Transverse speed of sound, longitudinal speed of sound, Young's modulus and mean nearest-neighbour distance of crystals that contain phosphorus

For 15 crystals that contain phosphorus, transverse speed of sound, longitudinal speed of sound, Young's modulus and mean nearest-neighbour distance were calculated with MACE-MPA-0 in MACE and are tabulated below.

\begin{tabular}{lrrrrr}
\hline
crystal & structure & transverse speed of sound (km/s) & longitudinal speed of sound (km/s) & Young's modulus (GPa) & mean nearest-neighbour distance (Å) \\
\hline
In2AsP & R-3m & 2.2 & 4.207 & 80 & 2.7905 \\
Eu3Zn6As4P2 & C2/m & 2.3 & 4.086 & 83 & 2.5983 \\
ZnSnSbP & Pmm2 & 2.0 & 3.990 & 53 & 2.5251 \\
Li4Zn4AsP3 & P-43m & 3.3 & 5.672 & 104 & 2.5077 \\
HfTiNb4Mn2P4 & Pm & 3.1 & 5.864 & 201 & 2.4786 \\
Al3In2As4P & Imm2 & 2.6 & 5.047 & 78 & 2.4762 \\
Ta2NbP3 & Pmc2\_1 & 2.3 & 4.731 & 134 & 2.4677 \\
Al3InSbAs2P & Pmm2 & 2.7 & 5.117 & 77 & 2.4643 \\
TaVP2 & Imm2 & 3.9 & 6.676 & 325 & 2.4243 \\
Al4SbP3 & Amm2 & 3.6 & 6.736 & 99 & 2.4109 \\
Al2Ga4As3P3 & P1 & 3.1 & 5.722 & 100 & 2.4074 \\
GaOs2P & P2\_1 & 2.2 & 4.417 & 180 & 2.2985 \\
InBAsP & I2\_12\_12\_1 & 2.1 & 4.449 & 61 & 2.2079 \\
HfP2S6 & Fdd2 & 1.3 & 2.379 & 12 & 2.0910 \\
B6As2PN3 & P31m & 4.6 & 8.676 & 230 & 1.7140 \\
\hline
\end{tabular}

Longitudinal speed of sound and transverse speed of sound tend to increase together across the table. Compared with Eu3Zn6As4P2, InBAsP has a higher longitudinal speed of sound, 4.449 km/s against 4.086 km/s, but a lower transverse speed of sound, 2.1 km/s against 2.3 km/s. Among these crystals, B6As2PN3 shows the highest transverse speed of sound and HfP2S6 the lowest, with 4.6 km/s and 1.3 km/s.